### Screening results: minimum direct gap and electron affinity for films that contain zirconium

Using SIESTA with LDA, we computed the minimum direct gap and electron affinity for a set of 7 films that contain zirconium, listed in the table that follows. The geometries used here come from an earlier relaxation with PBEsol.

| crystal | crystal structure | film | minimum direct gap (eV) | electron affinity (eV) |
|---|---|---|---|---|
| Li2ZrF6(10-10) | P-31m | 8.6 Å | 6.748 | 2.185 |
| ZrHfO4(010) | P2_1/m | 3.6 Å | 3.534 | 2.799 |
| ZrO2(100) | P4_2/nmc | 10.8 Å | 3.376 | 2.668 |
| ZrZnO3(11-20) | R3c | 10.6 Å | 3.211 | 3.709 |
| ZrTiO4(001) | P2/c | 7.6 Å | 2.371 | 3.812 |
| Zr3Se2O4(100) | – | 8 Å, Se at the surface | 1.888 | 4.846 |
| Zr3S2O4(100) | – | 8 Å, S at the surface | 1.667 | 5.315 |

As a rule, though not without exceptions, a crystal with a larger electron affinity in this table has a smaller minimum direct gap. Compare ZrHfO4(010) with ZrO2(100): the electron affinity is larger for ZrHfO4(010) (2.799 eV against 2.668 eV), while the minimum direct gap is larger (3.534 eV against 3.376 eV). Among these crystals, Li2ZrF6(10-10) has the largest minimum direct gap, at 6.748 eV, while Zr3S2O4(100) has the smallest minimum direct gap, at 1.667 eV.